With PET-OMAD-S in UPET 0.3.1, the shear modulus, elastic constant C11, formation energy and elastic constant C12 were calculated for 18 crystals that contain phosphorus. The results are listed in the table.

| crystal | structure | shear modulus (GPa) | C11 (GPa) | formation energy (eV/atom) | C12 (GPa) |
|---|---|---|---|---|---|
| Ge3P4 | Fd-3m | 21 | 94.98 | 0.198 | 81 |
| Zr3PC | R3c | 69 | 231.40 | -0.898 | 124 |
| Al2InAs2P | I-4m2 | 32 | 118.23 | -0.375 | 33 |
| Al3P3N8 | R-3m | 240 | 622.52 | -0.820 | 108 |
| AlTlAsP | R3m | 29 | 106.86 | -0.115 | 42 |
| In4As3P | R3m | 27 | 97.25 | -0.194 | 37 |
| Ga6PN5 | P31m | 90 | 288.26 | -0.476 | 104 |
| In5Sb2P3 | I-4m2 | 23 | 89.73 | -0.114 | 27 |
| In4SbAsP2 | I-42m | 26 | 75.83 | -0.145 | 44 |
| Ta2Nb3P5 | R-3m | 68 | 247.03 | -0.626 | 131 |
| Ga5InP6 | P3m1 | 40 | 130.45 | -0.345 | 53 |
| InP | zinc blende | 32 | 90.39 | -0.204 | 50 |
| Al4SbAsP2 | P-42m | 36 | 102.43 | -0.379 | 54 |
| Ag6AsP | P4/mmm | 29 | 143.61 | 0.124 | 93 |
| Al5AsP4 | I-4m2 | 41 | 142.98 | -0.538 | 35 |
| Ag3Pb3AsP2 | P-6 | 20 | 91.59 | 0.076 | 61 |
| Ga3InP4 | P-4m2 | 38 | 133.36 | -0.337 | 31 |
| Al3Ga5As5P3 | P3m1 | 38 | 125.02 | -0.384 | 49 |

The elastic constant C11 ranges from 75.83 GPa for In4SbAsP2 to 622.52 GPa for Al3P3N8. The shear modulus and the elastic constant C11 tend to rise together. A higher shear modulus is mostly found with a higher elastic constant C11. Against this tendency, the elastic constant C11 of Al3Ga5As5P3 (125.02 GPa) is lower than that of Ag6AsP (143.61 GPa), although Al3Ga5As5P3 has a higher shear modulus (38 GPa against 29 GPa). In4SbAsP2 and Ag3Pb3AsP2 form a further exception. Shear modulus: 26 GPa for In4SbAsP2, 20 GPa for Ag3Pb3AsP2. So the higher shear modulus belongs to In4SbAsP2. Elastic constant C11: 75.83 GPa for In4SbAsP2, 91.59 GPa for Ag3Pb3AsP2. Against the tendency, the elastic constant C11 of In4SbAsP2 is lower.